# Films with (100) faces: surface energy, ionisation energy, mean nearest-neighbour distance and minimum direct gap

The surface energy, ionisation energy, mean nearest-neighbour distance and minimum direct gap of 14 films with (100) faces were calculated with LDA, using SIESTA 5.4.2, and are given in the table.

| crystal | crystal structure | film | surface energy (J/m²) | ionisation energy (eV) | mean nearest-neighbour distance (Å) | minimum direct gap (eV) |
|---|---|---|---|---|---|---|
| GeO2(100) | rutile | 11.2 Å | 1.37 | 8.51 | 1.863 | 1.841 |
| GaInTeS(100) | Pmn2_1 | 4.1 Å | 0.27 | 5.36 | 2.574 | 0.932 |
| Cd2TeSe(100) | Pmn2_1 | 4.5 Å | 0.37 | 5.76 | 2.616 | 2.102 |
| Ga2O3(100) | C2/m | 6.0 Å | 0.84 | 7.39 | 1.857 | 2.280 |
| K5Ba2Sb3(100) | I4/mmm | 11.6 Å | 0.43 | 2.01 | 3.408 | 0.530 |
| HfWO4(100) | P4/nmm | 3.5 Å | 1.37 | 3.91 | 1.966 | 0.284 |
| TiO2(100) | Pbcn | 6.9 Å | 1.66 | 7.99 | 1.830 | 2.555 |
| HfTiO4(100) | I-4m2 | 3.9 Å | 0.98 | 7.34 | 1.879 | 4.050 |
| ZnHg2Te2Se(100) | Imm2 | 8.8 Å | 0.32 | 5.33 | 2.613 | 0.911 |
| BaZnAsF(100) | P4/nmm | 8.4 Å | 0.84 | 3.62 | 2.486 | 1.117 |
| SnO2(100) | rutile | 9.5 Å | 1.52 | 8.14 | 2.043 | 1.374 |
| GaInTe5(100) | I-4 | 7.9 Å | 0.36 | 5.24 | 2.673 | 0.968 |
| LiGaO2(100) | Pna2_1 | 8.1 Å | 1.64 | 5.97 | 1.801 | 1.978 |
| Pb2SeS(100) | P4/nmm | 4.3 Å | 0.39 | 4.94 | 2.768 | 1.734 |

HfTiO4(100) has the largest minimum direct gap at 4.050 eV. HfWO4(100) has the smallest minimum direct gap at 0.284 eV. Crystals with a higher ionisation energy mostly have a larger minimum direct gap, with some exceptions.

One exception: the ionisation energy of GeO2(100) is higher than that of HfTiO4(100), 8.51 eV against 7.34 eV, yet its minimum direct gap, 1.841 eV, is smaller than 4.050 eV. For Ga2O3(100) and HfTiO4(100), ionisation energy nearly matches (7.39 eV vs 7.34 eV), but minimum direct gap does not (2.280 eV vs 4.050 eV).